### Lattice parameter a and band gap of crystals of space group R3m that contain sulfur

Using VASP 6.6.1 with revTPSS, we computed the lattice parameter a and band gap of 7 crystals of space group R3m that contain sulfur, and the table reports the results. The mean atomic mass in the table is not a result of the calculations but follows directly from the formula.

```
crystal	a (Å)	band gap (eV)	mean atomic mass (u)
SrCaTeS	4.3705	1.56	72
GePbTeS	4.1925	0.55	110
Mg4Se3S	4.1666	2.88	46
GeSnTeS	4.1424	0.25	88
CdPbSeS	4.1075	0.77	108
ZnHgS2	3.9721	0.50	83
PtGeTeS	3.9190	0.00	107
```

The values of the lattice parameter a span a range between PtGeTeS, at 3.9190 Å, and SrCaTeS, at 4.3705 Å. In general, the band gap is larger where the lattice parameter a is larger, with some exceptions. Compared with Mg4Se3S, SrCaTeS has a larger lattice parameter a (4.3705 Å versus 4.1666 Å) but a band gap that is smaller (1.56 eV versus 2.88 eV), contrary to the general tendency. The calculations say nothing about whether all of these crystals can be made, and several of them exist so far only on paper.